This entry collects 7 point defects in crystals that contain silicon. For each one I list the distance to the site's neighbours, maximum gap near the Fermi level and change in volume per atom, calculated in the unnamed plane-wave code at the r2SCAN level.

| crystal | crystal structure | defect | mean distance to neighbours (Å) | max. gap near the Fermi level (eV) | change in volume (%) |
|---|---|---|---|---|---|
| ZnSiP2 | I-42d | Ge-doped, cell of 32 atoms | 2.32 | 1.554 | 0.63 |
| SiC | zinc blende | Mg-doped, cell of 54 atoms | 2.10 | 0.964 | 1.30 |
| Si | C2/m | 3.12% Al | 2.44 | 0.372 | 0.70 |
| MgSiO3 | R-3 | Sb-doped, cell of 40 atoms | 2.07 | 3.234 | 4.40 |
| Mg2Si | antifluorite | Bi-doped, cell of 48 atoms | 2.94 | 0.330 | 1.50 |
| SiO2 | C2/c | Yb-doped, cell of 36 atoms | 2.02 | 5.256 | 7.43 |
| Zn2SiO4 | I-42d | In-doped, cell of 42 atoms | 2.13 | 2.882 | 2.39 |

Of all rows, Yb-doped SiO2 shows the largest change in volume per atom, at 7.43 %. The smallest change in volume per atom belongs to Ge-doped ZnSiP2, at 0.63 %. On the whole the distance to the site's neighbours falls as the change in volume per atom rises, with some exceptions. Bi-doped Mg2Si and Ge-doped ZnSiP2 do not fit the trend: change in volume per atom 1.50 % against 0.63 %, yet distance to the site's neighbours 2.94 Å against 2.32 Å, so the distance to the site's neighbours of Bi-doped Mg2Si is larger.